Films that contain cadmium: electron affinity, ionisation energy and minimum direct gap

The table below lists the electron affinity, ionisation energy and minimum direct gap of 7 films that contain cadmium, as calculated with AM05 in SIESTA 5.4.2. The geometries were not optimised in this step, having previously been relaxed with PBE.

| crystal | crystal structure | film | electron affinity (eV) | ionisation energy (eV) | minimum direct gap (eV) |
|---|---|---|---|---|---|
| CdHg4Se5(100) | I-4m2 | 6.6 Å | 4.35 | 5.37 | 1.027 |
| CdTe(10-10) | wurtzite | 16.2 Å | 4.12 | 5.29 | 1.175 |
| ZnCd2Te3(11-20) | P3m1 | 6.8 Å | 3.56 | 5.28 | 1.714 |
| Cd4SeS3(11-20) | P3m1 | 10.6 Å | 4.18 | 5.92 | 1.733 |
| Mg4CdSe5(11-20) | R3m | 6.4 Å | 3.28 | 5.70 | 2.445 |
| MgCdSe2(11-20) | P3m1 | 4.3 Å | 3.34 | 6.19 | 2.860 |
| CdZnS2(11-20) | P3m1 | 4.0 Å | 3.32 | 6.31 | 2.991 |

The minimum direct gap is largest for CdZnS2(11-20), at 2.991 eV, and smallest for CdHg4Se5(100), at 1.027 eV. The minimum direct gap and the ionisation energy rise together in most cases, though not in every pair of crystals. ZnCd2Te3(11-20) departs from this tendency. Its minimum direct gap is larger than that of CdHg4Se5(100) (1.714 eV against 1.027 eV), yet its ionisation energy is lower (5.28 eV against 5.37 eV).